Computed volume per atom, density and band gap in crystals of space group Immm that contain oxygen

For 10 crystals of space group Immm that contain oxygen, the volume per atom, density and band gap were calculated with LDA, using CP2K 2026.2. The values are collected below. The mean atomic mass is read off the formula, so it does not depend on the calculations.

| crystal | volume per atom (Å³) | density (g/cm³) | mean atomic mass (u) | band gap (eV) |
|---|---|---|---|---|
| GeSn3O8 | 11.055 | 6.969 | 46 | 1.136 |
| Mg2NiO3 | 8.944 | 4.806 | 26 | 1.238 |
| SiGeSn6O16 | 10.823 | 6.833 | 45 | 1.280 |
| Mg3Cd2O5 | 10.739 | 5.841 | 38 | 1.299 |
| ZrTiGe2O8 | 10.224 | 5.581 | 34 | 1.337 |
| CsKAg2O2 | 23.051 | 5.040 | 70 | 1.515 |
| Ge3SnO8 | 9.739 | 6.601 | 39 | 1.542 |
| SiSn3O8 | 10.662 | 6.648 | 43 | 1.651 |
| SiGeSn2O8 | 9.983 | 6.461 | 39 | 1.740 |
| Mg3Zn2O5 | 9.349 | 5.038 | 28 | 2.586 |

No crystal here has a volume per atom above that of CsKAg2O2, which is 23.051 Å³, and none has one below that of Mg2NiO3, which is 8.944 Å³. Crystals with a larger volume per atom mostly have a higher mean atomic mass as well, though not in every case. This does not hold for ZrTiGe2O8 against Ge3SnO8. With 10.224 Å³ its volume per atom is larger than the 9.739 Å³ of Ge3SnO8, but its mean atomic mass is lower: 34 u compared with 39 u.

With LDA, calculated volumes are usually slightly too small. The densities are therefore slightly too high.